Results for crystals of two elements: Fermi velocity and degree of spin polarisation near the Fermi level

Using FLEUR MaX-R8.1 with revPBE, we calculated the Fermi velocity and degree of spin polarisation near the Fermi level of 6 crystals of two elements. The table summarizes the values. The calculations were performed on crystal structures previously relaxed with PBEsol.

```
crystal  structure  mean Fermi velocity (×10⁵ m/s)  degree of spin polarisation (%)
DyAs     rock salt                             0.3                               98
CoPd        P4/mmm                             3.2                               76
FePd        P4/mmm                             4.8                               58
CoAg3         Cmmm                             4.5                               59
ErHf       WC type                             0.6                               84
FeCo        P2_1/m                             3.4                               64
```

Without exception, the crystal that comes first by Fermi velocity comes last by degree of spin polarisation near the Fermi level, and so on down the list. Averaged over the 3 crystals that contain cobalt, the degree of spin polarisation near the Fermi level is 66 %, compared with 80 % for the rest. At the upper end of the degree of spin polarisation near the Fermi level values is DyAs, with 98 %. At the lower end is FePd, with 58 %.